Listed here are 13 crystals that contain aluminium with their formation energy, density and minimum optical phonon frequency. I obtained every value from LDA calculations run in SIESTA.

```
crystal,structure,formation energy (eV/atom),density (g/cm³),min. optical phonon at Γ (cm⁻¹)
Al3Pt2,P-3m1,-0.9797,10.0,111.86
Al4Co2PtRu,Cmmm,-0.7923,8.9,120.20
TaAlRu2,Heusler,-0.7283,12.1,174.06
Al3AsP2,I-4m2,-0.5611,2.9,102.30
ScTaAl2As2,F222,-0.4600,7.3,101.22
TiAl3,I4/mmm,-0.4272,3.5,206.75
AlCuAgPt,Pmmm,-0.3899,11.8,95.12
CaLiAlP2,Pmmm,-0.2914,2.0,60.62
AlIn2As3,P-3m1,-0.1468,6.4,50.46
GaAlSb2,P3m1,-0.1351,5.0,42.37
InAlSb2,P-4m2,-0.1230,5.1,48.77
AlW,Cmmm,-0.0079,11.8,61.82
AlSbAs2,P-4m2,0.0547,4.5,38.46
```

I see a general tendency for the minimum optical phonon frequency to decrease as the formation energy increases. The tendency does not hold for TiAl3 and Al3Pt2. Although TiAl3 has the higher formation energy, -0.4272 eV/atom compared with -0.9797 eV/atom, its minimum optical phonon frequency of 206.75 cm⁻¹ is higher than the 111.86 cm⁻¹ of Al3Pt2. Of all entries, TiAl3 shows the highest minimum optical phonon frequency (206.75 cm⁻¹) and AlSbAs2 the lowest (38.46 cm⁻¹).